For 10 crystals that contain lanthanum, the mean nearest-neighbour distance, density and formation energy were computed at the PET-OMat-S level with UPET. The results are collected in the table.

```
crystal,structure,mean nearest-neighbour distance (Å),density (g/cm³),formation energy (eV/atom)
LaMnSi2,Cmcm,2.56,5.59,-0.62
La4As3,I-43d,3.04,6.61,-1.33
Ca3LaSi8,P-4m2,2.57,3.16,-0.44
La2NiSiTe6,P4/mmm,2.78,6.45,-0.54
LaH2,rutile,2.30,4.69,-0.41
LaZnPt2,P4/mmm,2.86,12.62,-0.72
La3Ti3Al2C2,P4mm,2.36,5.16,-0.19
BaLaBiCl8,C2,2.90,4.26,-2.08
LaMg2Co9,R-3m,2.51,7.15,-0.02
LaYTa2S8,Cm,2.45,4.90,-1.30
```

The formation energy is mostly lower where the mean nearest-neighbour distance is larger. An exception is formed by Ca3LaSi8 and LaYTa2S8: the mean nearest-neighbour distance of Ca3LaSi8 (2.57 Å) is larger than that of LaYTa2S8 (2.45 Å), yet its formation energy (−0.44 eV/atom) is higher than that of LaYTa2S8 (−1.30 eV/atom). Among the crystals listed, LaMg2Co9 has the highest formation energy, at −0.02 eV/atom, and BaLaBiCl8 the lowest, at −2.08 eV/atom.